Comparison of Fermi velocity and formation energy across crystals that contain aluminium

Listed below are the Fermi velocity and formation energy of 12 crystals that contain aluminium. None of the values is taken from experiment: each was calculated with LDA, with GPAW used for the runs.

| crystal | mean Fermi velocity (×10⁵ m/s) | formation energy (eV/atom) |
|---|---|---|
| AlMo2 (fluorite) | 3.472 | 0.91 |
| AlBSbAs (P3m1) | 5.417 | 0.35 |
| MnAl3 (Cu3Au type) | 4.080 | -0.09 |
| TiAlRuW (F-43m) | 3.600 | -0.16 |
| VAl (Cmmm) | 3.806 | -0.21 |
| Al2NiMo (Heusler) | 3.845 | -0.22 |
| AlCuPt (half-Heusler) | 9.326 | -0.27 |
| Al2Ni (P-3m1) | 6.457 | -0.32 |
| AlRu (NiAs type) | 4.473 | -0.35 |
| AlNi2Cu (P4/mmm) | 4.747 | -0.44 |
| Al2Pt (I4/mmm) | 9.673 | -0.72 |
| Al2PdRu (P4/mmm) | 7.676 | -0.85 |

On the whole, a higher formation energy is accompanied by a lower Fermi velocity, though some exceptions occur. Exceptions do occur. For AlBSbAs, a formation energy of 0.35 eV/atom is found together with a Fermi velocity of 5.417 ×10⁵ m/s, and for Al2NiMo, a formation energy of -0.22 eV/atom together with a Fermi velocity of 3.845 ×10⁵ m/s. Thus AlBSbAs has the higher formation energy, but its Fermi velocity is higher. Of the crystals listed, AlMo2 has the highest formation energy (0.91 eV/atom), while Al2PdRu has the lowest formation energy (-0.85 eV/atom).